# Calculated minimum direct gap and volume per atom for crystals that contain aluminium

Calculated values of minimum direct gap and volume per atom for 9 crystals that contain aluminium follow. Method: rev-vdW-DF2, program: Quantum ESPRESSO.

| crystal | minimum direct gap (eV) | volume per atom (Å³) |
|---|---|---|
| AlB5N6 (P-62m) | 3.773 | 9.59 |
| AlS (R-3m) | 2.480 | 22.00 |
| AlPS4 (I222) | 2.412 | 24.26 |
| AlB3N4 (P-6m2) | 2.370 | 10.76 |
| Al3B5N8 (Pm) | 2.172 | 10.73 |
| AlB3PN3 (Imm2) | 2.158 | 11.44 |
| AlTe (R-3m) | 1.405 | 31.67 |
| ScAlB2N4 (P3m1) | 1.361 | 8.67 |
| AlInAs2 (P-4m2) | 0.597 | 25.67 |

The minimum direct gap is largest for AlB5N6 at 3.773 eV and smallest for AlInAs2 at 0.597 eV. The minimum direct gap and the volume per atom do not follow each other in any clear way here. The minimum direct gap barely differs between AlPS4 (2.412 eV) and AlB3N4 (2.370 eV). The volume per atom does: 24.26 Å³ against 10.76 Å³.